The table lists the minimum optical phonon frequency, formation energy, mean nearest-neighbour distance and maximum zone-centre phonon frequency without LO shift of 6 crystals of space group P3m1, calculated with PET-OMAD-S in UPET.

| crystal | min. optical phonon at Γ (cm⁻¹) | formation energy (eV/atom) | mean nearest-neighbour distance (Å) | max. phonon at Γ, no LO shift (cm⁻¹) |
|---|---|---|---|---|
| Al6PN5 | 88.4 | -1.190 | 1.929 | 813.52 |
| Ti2VCN2 | 169.2 | -1.449 | 2.072 | 670.89 |
| AlGePbH | 17.3 | 0.141 | 2.111 | 1328.49 |
| Al3P2N | 86.3 | -0.585 | 2.130 | 660.28 |
| Zn3HgSe4 | 25.0 | -0.531 | 2.463 | 231.30 |
| AlGaBi2 | 27.4 | 0.091 | 2.742 | 271.58 |

Crystals with a larger mean nearest-neighbour distance tend to have a lower maximum zone-centre phonon frequency without LO shift. The tendency does not hold for AlGePbH and Al6PN5. Although AlGePbH has the larger mean nearest-neighbour distance, 2.111 Å compared with 1.929 Å, its maximum zone-centre phonon frequency without LO shift of 1328.49 cm⁻¹ is higher than the 813.52 cm⁻¹ of Al6PN5.

AlGaBi2 shows the largest mean nearest-neighbour distance, 2.742 Å, while Al6PN5 shows the smallest mean nearest-neighbour distance, 1.929 Å. The mean nearest-neighbour distance of AlGePbH (2.111 Å) is close to that of Al3P2N (2.130 Å), whereas the maximum zone-centre phonon frequency without LO shift differs markedly, at 1328.49 cm⁻¹ and 660.28 cm⁻¹.